### The volume per atom and maximum zone-centre phonon frequency without LO shift of crystals that contain bismuth from calculations

The table lists the volume per atom and maximum zone-centre phonon frequency without LO shift of 13 crystals that contain bismuth. We calculate all values with r2SCAN in the unnamed code.

| crystal | volume per atom (Å³) | max. phonon at Γ, no LO shift (cm⁻¹) |
|---|---|---|
| Tl4Bi3Sb (I4/mmm) | 31.23 | 76.32 |
| In5Bi2P3 (I-4m2) | 30.37 | 293.93 |
| Cd4Bi2O (I4/mmm) | 23.85 | 274.68 |
| LiCdBi (P4/nmm) | 23.74 | 298.50 |
| Th2BiN2 (I4/mmm) | 23.43 | 546.69 |
| Ca6SnBiN2 (Fm-3m) | 23.28 | 397.40 |
| Gd4BiSbC4 (P4/mmm) | 20.77 | 535.40 |
| ZrTiCo2Bi2 (P-4m2) | 18.84 | 250.35 |
| TlBiO3 (Pbcm) | 17.84 | 701.67 |
| KBiO2 (R-3m) | 17.42 | 403.64 |
| CuBiO2 (R-3m) | 17.20 | 628.39 |
| BaLiBiTeO6 (F-43m) | 12.67 | 736.11 |
| LiGe2BiO6 (P4/mmm) | 10.51 | 881.52 |

Crystals with a larger volume per atom tend to have a lower maximum zone-centre phonon frequency without LO shift. LiCdBi does not follow this trend. Its volume per atom is larger than that of ZrTiCo2Bi2 (23.74 Å³ against 18.84 Å³), but its maximum zone-centre phonon frequency without LO shift is higher (298.50 cm⁻¹ against 250.35 cm⁻¹).

Likewise, Th2BiN2 does not follow the tendency when we compare it with KBiO2. Its volume per atom is larger, 23.43 Å³ against 17.42 Å³, but its maximum zone-centre phonon frequency without LO shift is higher, 546.69 cm⁻¹ against 403.64 cm⁻¹. For the volume per atom, we find a mean of 16.58 Å³ among the 6 crystals that contain oxygen and a mean of 24.52 Å³ among the others.